### Crystals of space group P2_1/c, mean nearest-neighbour distance and band gap

Data: mean nearest-neighbour distance and band gap of 6 crystals of space group P2_1/c, each value calculated in VASP with PBE.

\begin{tabular}{lrr}
\hline
crystal & mean nearest-neighbour distance (Å) & band gap (eV) \\
\hline
La2ScInO6 & 2.19 & 3.510 \\
Sr2ZnWO6 & 2.08 & 3.119 \\
TaIrO4 & 2.03 & 0.292 \\
TaAsO & 2.22 & 0.000 \\
CoAuSe4 & 2.45 & 0.000 \\
Pd2SiGe & 2.48 & 0.000 \\
\hline
\end{tabular}

The band gap tends to fall as the mean nearest-neighbour distance rises. La2ScInO6 and TaIrO4 run against this tendency. La2ScInO6 has the larger mean nearest-neighbour distance, 2.19 Å against 2.03 Å, but its band gap, 3.510 eV, is larger than the 0.292 eV of TaIrO4. The largest mean nearest-neighbour distance belongs to Pd2SiGe (2.48 Å), the smallest mean nearest-neighbour distance to TaIrO4 (2.03 Å).